For this exercise, 10 crystals with the rock-salt structure were calculated with r2SCAN in VASP 6.6.1, and the table gives their density of states at the Fermi level and density of states near the Fermi level.

```
crystal  DOS at the Fermi level (states/eV per atom)  DOS within 0.2 eV of the Fermi level (states/eV per atom)
AgF                                             0.08                                                       0.51
ScAs                                            0.11                                                       0.11
ZrC                                             0.13                                                       0.13
HfN                                             0.30                                                       0.30
TaC                                             0.31                                                       0.30
NbC                                             0.36                                                       0.36
TiN                                             0.41                                                       0.41
VC                                              0.54                                                       0.54
GaAs                                            0.55                                                       0.53
NiS                                             0.62                                                       0.63
```

Of the crystals in the table, NiS has the highest density of states near the Fermi level, 0.63 states/eV per atom, and ScAs the lowest, 0.11 states/eV per atom. If we order the crystals by density of states at the Fermi level, the density of states near the Fermi level mostly increases along the list as well.

A case that runs against it is TaC, whose density of states at the Fermi level of 0.31 states/eV per atom exceeds the 0.08 states/eV per atom of AgF, while its density of states near the Fermi level of 0.30 states/eV per atom is lower than the value for AgF, 0.51 states/eV per atom. Consider VC 0.54 states/eV per atom, NbC 0.36 states/eV per atom, TaC 0.30 states/eV per atom. Here a single element moves down its group, and the density of states near the Fermi level becomes smaller at each step.